Table of density, formation energy and mean nearest-neighbour distance for crystals of three elements

The density, formation energy and mean nearest-neighbour distance of 9 crystals of three elements were obtained from r2SCAN calculations run in VASP 6.6.1, and the results are tabulated here.

| crystal | structure | density (g/cm³) | formation energy (eV/atom) | mean nearest-neighbour distance (Å) |
|---|---|---|---|---|
| HfGeO4 | P4/mmm | 8.797 | −2.377 | 2.11 |
| ZnCd5O6 | P31m | 6.415 | −1.258 | 2.10 |
| Y4Sb2Se3 | P-43m | 4.232 | −1.219 | 2.89 |
| Sc2Sn2Se5 | Cm | 5.077 | −1.198 | 2.72 |
| Mg8Te7Se | Pmm2 | 3.705 | −1.101 | 2.74 |
| TlMo6S8 | R-3 | 5.871 | −0.779 | 2.45 |
| Pt4Si3Ge | Pm | 12.597 | −0.634 | 2.43 |
| GaIn5Sb6 | Cm | 5.568 | −0.232 | 2.78 |
| NbAl10W | R-3 | 4.877 | −0.230 | 2.71 |

In most cases, a larger mean nearest-neighbour distance went with a lower density. The tendency did not hold for Pt4Si3Ge and ZnCd5O6. Pt4Si3Ge had a mean nearest-neighbour distance of 2.43 Å and a density of 12.597 g/cm³, while ZnCd5O6 had 2.10 Å and 6.415 g/cm³, so the larger mean nearest-neighbour distance came with the higher density. The values for GaIn5Sb6 and NbAl10W did not follow the tendency either. The mean nearest-neighbour distance was 2.78 Å for GaIn5Sb6 and 2.71 Å for NbAl10W, so it was larger for GaIn5Sb6, and yet the density of GaIn5Sb6, at 5.568 g/cm³, was higher than the 4.877 g/cm³ of NbAl10W. Of the crystals in the table, 3 contain selenium. Their density averaged 4.338 g/cm³, whereas the others averaged 7.354 g/cm³.